## Computed data for crystals of three elements: density and minimum optical phonon frequency

All values in the table were calculated with WC in GPAW and give the density and minimum optical phonon frequency of 7 crystals of three elements.

| crystal | density (g/cm³) | min. optical phonon at Γ (cm⁻¹) |
|---|---|---|
| ZrSiS (P4/nmm) | 5.042 | 130.28 |
| BaIF (P4/nmm) | 5.601 | 65.99 |
| Ge3Te2Se (I4/mmm) | 6.271 | -93.96 |
| BaBrF (P4/nmm) | 5.300 | 73.65 |
| Pb4SeS3 (Pm-3m) | 7.896 | 34.02 |
| Cd2TeSe (P-4m2) | 5.799 | 36.19 |
| InCuSe2 (P-4m2) | 5.780 | 49.35 |

In the table, the highest minimum optical phonon frequency belongs to ZrSiS (130.28 cm⁻¹) and the lowest minimum optical phonon frequency to Ge3Te2Se (-93.96 cm⁻¹). Where the density is higher, the minimum optical phonon frequency is mostly lower.

One exception is Pb4SeS3, whose density (7.896 g/cm³) is higher than that of Ge3Te2Se (6.271 g/cm³) while its minimum optical phonon frequency (34.02 cm⁻¹) is higher than that of Ge3Te2Se (-93.96 cm⁻¹). Averaged over the 4 crystals that contain selenium, the minimum optical phonon frequency is 6.40 cm⁻¹. The remaining crystals average 89.97 cm⁻¹. Phonon frequencies below zero in this table are imaginary frequencies. They indicate that the structure is not stable in this form.